### Computed substitution energy and change in volume per atom of arsenic-doped crystals

Below are calculated substitution energy and change in volume per atom for 15 arsenic-doped crystals. The calculations used PET-OMAD-S and ran in UPET 0.3.1.

<table>
<tr><th>crystal</th><th>crystal structure</th><th>defect</th><th>substitution energy (eV)</th><th>change in volume (%)</th></tr>
<tr><td>Li2Cu2TeSe</td><td>P4mm</td><td>As-doped, cell of 24 atoms</td><td>0.362</td><td>-2.87</td></tr>
<tr><td>In4Sn3Pb</td><td>I-42m</td><td>As-doped, cell of 32 atoms</td><td>-0.217</td><td>-1.61</td></tr>
<tr><td>Zn2TeSe</td><td>P-4m2</td><td>As-doped, cell of 32 atoms</td><td>1.465</td><td>-0.05</td></tr>
<tr><td>Pd4SiGe</td><td>P-6</td><td>As-doped, cell of 36 atoms</td><td>0.586</td><td>0.23</td></tr>
<tr><td>LaIrGe3</td><td>I4mm</td><td>As-doped, cell of 25 atoms</td><td>-0.190</td><td>0.24</td></tr>
<tr><td>SiGe</td><td>R-3m</td><td>As-doped, cell of 32 atoms</td><td>0.412</td><td>0.35</td></tr>
<tr><td>TiSi</td><td>Pnma</td><td>As-doped, cell of 32 atoms</td><td>0.284</td><td>0.37</td></tr>
<tr><td>Si5Ge9</td><td>R3m</td><td>As-doped, cell of 42 atoms</td><td>0.484</td><td>0.65</td></tr>
<tr><td>Pt2Si3</td><td>P6_3/mmc</td><td>As-doped, cell of 40 atoms</td><td>0.399</td><td>0.69</td></tr>
<tr><td>PbS2</td><td>I4/mcm</td><td>As-doped, cell of 24 atoms</td><td>0.680</td><td>0.73</td></tr>
<tr><td>Al2GaP3</td><td>Imm2</td><td>As-doped, cell of 30 atoms</td><td>0.251</td><td>0.75</td></tr>
<tr><td>Mo3Si5Ge</td><td>Fmm2</td><td>As-doped, cell of 27 atoms</td><td>0.860</td><td>0.76</td></tr>
<tr><td>Si5Ge7</td><td>R3</td><td>As-doped, cell of 24 atoms</td><td>0.399</td><td>1.06</td></tr>
<tr><td>NiSi2</td><td>Immm</td><td>As-doped, +2% biaxial strain in the (110) plane, cell of 24 atoms</td><td>0.833</td><td>1.11</td></tr>
<tr><td>Al3InC3</td><td>P-6m2</td><td>As-doped, cell of 28 atoms</td><td>-1.263</td><td>4.23</td></tr>
</table>

As-doped Zn2TeSe has the highest substitution energy in the table, at 1.465 eV. As-doped Al3InC3 has the lowest, at -1.263 eV. Knowing the change in volume per atom of a crystal in this table tells you little about its substitution energy.

The defects are neutral. Their energies are for atoms exchanged with the pure elements.